Maximum gap near the Fermi level, maximum shift of a host atom and outward shift of the neighbours in point defects in crystals that contain tungsten

The values in the following table are the maximum gap near the Fermi level, maximum shift of a host atom and outward shift of the neighbours of 8 point defects in crystals that contain tungsten. I obtained them from rev-vdW-DF2 calculations carried out in VASP.

| crystal | crystal structure | defect | max. gap near the Fermi level (eV) | max. shift of a host atom (Å) | mean outward shift of neighbours (Å) |
|---|---|---|---|---|---|
| WSeS | P-6m2 | Se-on-S antisite, cell of 24 atoms | 0.895 | 0.027 | 0.03 |
| W3MoSe8 | P-6m2 | Se vacancy (site 3 of 4), cell of 35 atoms | 0.687 | 0.093 | -0.08 |
| W2TeSeS2 | P3m1 | Se-on-Te antisite, cell of 24 atoms | 0.571 | 0.028 | -0.03 |
| WMo3Te6Se2 | Pm | Te-on-Se antisite (next to 1 Mo and 2 W), cell of 24 atoms | 0.705 | 0.052 | 0.05 |
| W3MoTe3Se5 | P3m1 | Se-on-Te antisite (site 2 of 3), cell of 36 atoms | 0.334 | 0.054 | -0.05 |
| WSe2 | P6_3/mmc | Se vacancy, cell of 23 atoms | 0.555 | 0.100 | -0.08 |
| W2TeSe3 | P3m1 | W-on-Te antisite, cell of 24 atoms | 0.303 | 0.206 | -0.19 |
| W3MoS8 | Pmm2 | S vacancy (site 4 of 4), cell of 23 atoms | 0.240 | 0.040 | -0.03 |

I see a general tendency for the outward shift of the neighbours to be smaller in crystals whose maximum shift of a host atom is larger. The tendency does not hold for the Te-on-Se antisite in WMo3Te6Se2 and the Se-on-Te antisite in W2TeSeS2: with 0.052 Å the maximum shift of a host atom of the Te-on-Se antisite in WMo3Te6Se2 is larger than the 0.028 Å of the Se-on-Te antisite in W2TeSeS2, while the outward shift of the neighbours of the Te-on-Se antisite in WMo3Te6Se2, 0.05 Å, is larger than that of the Se-on-Te antisite in W2TeSeS2, -0.03 Å.